Density, lattice parameter a and minimum direct gap of crystals of space group R-3m that contain tellurium, calculated

Calculated values of density, lattice parameter a and minimum direct gap follow for 6 crystals of space group R-3m that contain tellurium. Method: optB88-vdW. Program: VASP 6.6.1. The calculations do not give the mean atomic mass. The formula fixes it.

```
crystal   density (g/cm³)  mean atomic mass (u)   a (Å)  minimum direct gap (eV)
BTe                  5.44                 69.20  3.6037                     2.34
AlSiTe               3.66                 60.89  4.0248                     1.14
Sb2TeSe2             5.96                105.81  4.1815                     0.22
GeSb2Te4             6.13                118.08  4.3235                     0.34
GeBi2Te4             7.11                143.00  4.3935                     0.59
Pb2TeS               7.74                143.51  4.4329                     0.68
```

The lattice parameter a of Pb2TeS is the largest in the set (4.4329 Å). The lattice parameter a of BTe is the smallest (3.6037 Å). In most cases, a higher mean atomic mass goes with a larger lattice parameter a. The trend fails for BTe and AlSiTe. Of the two, BTe has the higher mean atomic mass, at 69.20 u against 60.89 u. Yet its lattice parameter a of 3.6037 Å is smaller than the 4.0248 Å of AlSiTe.